In this exercise we work with 12 crystals of two elements, whose volumes per atom were computed at the PBEsol level in the unnamed code. Unlike the other columns, the mean atomic mass comes from the chemical formula, not from the calculations.

\begin{tabular}{lrr}
\hline
crystal & mean atomic mass (u) & volume per atom (Å³) \\
\hline
Li2F3 (R-3c) & 14.2 & 9.416 \\
SrH2 (Pnma) & 29.9 & 14.256 \\
TiN (Cm) & 30.9 & 10.295 \\
GeC (P6\_3mc) & 42.3 & 11.883 \\
FeNi (Pmma) & 57.3 & 10.775 \\
In2S3 (C2/m) & 65.2 & 23.402 \\
NiGe (P6/mmm) & 65.7 & 13.781 \\
InS (Pnma) & 73.4 & 22.829 \\
Zr3Sn (Fm-3m) & 98.1 & 21.355 \\
TaP (NiAs type) & 106.0 & 15.376 \\
CdTe (rock salt) & 120.0 & 26.978 \\
Ta5Si3 (I4/mcm) & 123.6 & 15.615 \\
\hline
\end{tabular}

Reading down the column, CdTe has the largest volume per atom, 26.978 Å³, and Li2F3 the smallest, 9.416 Å³. Next, set volume per atom against mean atomic mass. On the whole, the crystals with a larger volume per atom are those with a higher mean atomic mass. In2S3 runs against this trend. Its volume per atom is larger than that of TaP (23.402 Å³ against 15.376 Å³), yet its mean atomic mass is lower (65.2 u against 106.0 u).